### Crystals that contain arsenic compared by mean nearest-neighbour distance, formation energy and density of states near the Fermi level

The rows hold 11 crystals that contain arsenic. Their mean nearest-neighbour distance, formation energy and density of states near the Fermi level are calculated values, obtained with PBEsol in VASP.

```
crystal    structure  mean nearest-neighbour distance (Å)  formation energy (eV/atom)  DOS within 0.2 eV of the Fermi level (states/eV per atom)
La2AlAs3       P-6m2                               2.9034                       −0.86                                                       0.51
Al5As2N3       I-4m2                               2.0349                       −0.75                                                       0.21
Al4AsPN2          Pm                               2.0352                       −0.62                                                       0.09
AlGa2AsN2       Imm2                               2.0088                       −0.47                                                       0.07
SrCu2As2       P-3m1                               2.5228                       −0.41                                                       0.66
AlGa3As3N       Pmm2                               2.2739                       −0.30                                                       0.04
Ta2NbAs2P         Pm                               2.4751                       −0.28                                                       0.43
GaAs       rock salt                               2.6530                       −0.05                                                       0.54
Zn6As3P         R-3m                               2.4639                        0.06                                                       0.19
GaBiAsP         Pmm2                               2.5001                        0.11                                                       0.29
B3SbAs2N2       P3m1                               1.7682                        0.19                                                       0.16
```

Density of states near the Fermi level and mean nearest-neighbour distance go together, as a rule. A higher density of states near the Fermi level mostly comes with a larger mean nearest-neighbour distance. B3SbAs2N2 and AlGa3As3N go against this. B3SbAs2N2 has the higher density of states near the Fermi level (0.16 states/eV per atom against 0.04 states/eV per atom) but the smaller mean nearest-neighbour distance (1.7682 Å against 2.2739 Å).

SrCu2As2 and La2AlAs3 likewise go against the tendency. With 0.66 states/eV per atom, SrCu2As2 has the higher density of states near the Fermi level of the two. La2AlAs3 has 0.51 states/eV per atom. Yet the mean nearest-neighbour distance of SrCu2As2, 2.5228 Å, is smaller than that of La2AlAs3, 2.9034 Å. No crystal in the table exceeds SrCu2As2 in density of states near the Fermi level, at 0.66 states/eV per atom. None falls below AlGa3As3N, at 0.04 states/eV per atom. The 5 crystals that contain nitrogen have a mean density of states near the Fermi level of 0.11 states/eV per atom. The others average 0.44 states/eV per atom.